# Density of states near the Fermi level and formation energy of crystals that contain iridium, computed values

The table below lists the density of states near the Fermi level and formation energy of 16 crystals that contain iridium, all calculated with PBEsol in VASP 6.6.1.

| crystal | structure | DOS within 0.2 eV of the Fermi level (states/eV per atom) | formation energy (eV/atom) |
|---|---|---|---|
| Pd3Ir | P2_1/m | 1.6 | 0.0841 |
| Pd3Ir | C2/c | 1.5 | 0.0742 |
| Ni2Ir3 | C2/m | 1.4 | 0.0214 |
| Ir3Ru4 | R-3m | 0.9 | 0.0047 |
| Fe2Ni4PtIr | Pmm2 | 1.0 | -0.0676 |
| Co2NiIrGe4 | P4/mmm | 0.7 | -0.0893 |
| MnIr5 | Cmmm | 0.8 | -0.1050 |
| IrAs | NiAs type | 0.5 | -0.1074 |
| Ti6PdIr | P-6m2 | 1.4 | -0.3228 |
| TaCoIr | Imma | 1.3 | -0.3323 |
| IrRuSi4 | P4/mmm | 0.5 | -0.4260 |
| CoIrSi2 | P4/mmm | 0.7 | -0.4577 |
| PtIrSi | Pm | 0.6 | -0.5004 |
| Al4NiCuIr2 | Cmmm | 0.3 | -0.6958 |
| Pt3IrSi4 | Pm | 0.2 | -0.7733 |
| Ti3Ir3Si2Ge | P-62m | 0.7 | -0.9049 |

The density of states near the Fermi level and the formation energy tend to rise together: where the density of states near the Fermi level is higher, the formation energy is mostly higher too. This is not without exceptions. TaCoIr, whose density of states near the Fermi level of 1.3 states/eV per atom is higher than that of Co2NiIrGe4 (0.7 states/eV per atom), has a formation energy of -0.3323 eV/atom, which is lower than the -0.0893 eV/atom of Co2NiIrGe4.

Some of the crystals considered here exist only on paper, and calculations of this kind cannot tell whether all of them can be made.